**Crystals of space group P3m1 that contain selenium, with calculated band gaps**

For 9 crystals of space group P3m1 that contain selenium we calculated the band gaps with optB86b-vdW, using VASP 6.6.1, and collected the results in the table below. All crystal structures were first relaxed with PBE+D3(BJ), and the calculations were then done on those structures. Keep in mind that the mean atomic mass is fixed by the formula alone and is not a calculated result.

```
crystal     mean atomic mass (u)  band gap (eV)
Al4Se3S                     47.1           1.24
Sn4SeS7                     64.9           1.05
Ga4Se3S                     68.5           0.83
Ga8Se7S                     71.4           0.72
Ga3InSe3S                   74.1           0.68
TaSn2Se2S4                  78.3           0.00
In4Se3S                     91.0           0.32
Nb4Te3Se5                   95.8           0.00
Sn5Te4Se5S                 102.1           0.00
```

As a rule, the mean atomic mass is lower where the band gap is larger. This is a tendency, not a strict law. Compare In4Se3S with TaSn2Se2S4. Although In4Se3S has the larger band gap (0.32 eV, against 0.00 eV), its mean atomic mass of 91.0 u is higher than the 78.3 u of TaSn2Se2S4. Take the series Al4Se3S 1.24 eV, Ga4Se3S 0.83 eV, In4Se3S 0.32 eV. One element is replaced by the next one down its group each time, and each step lowers the band gap.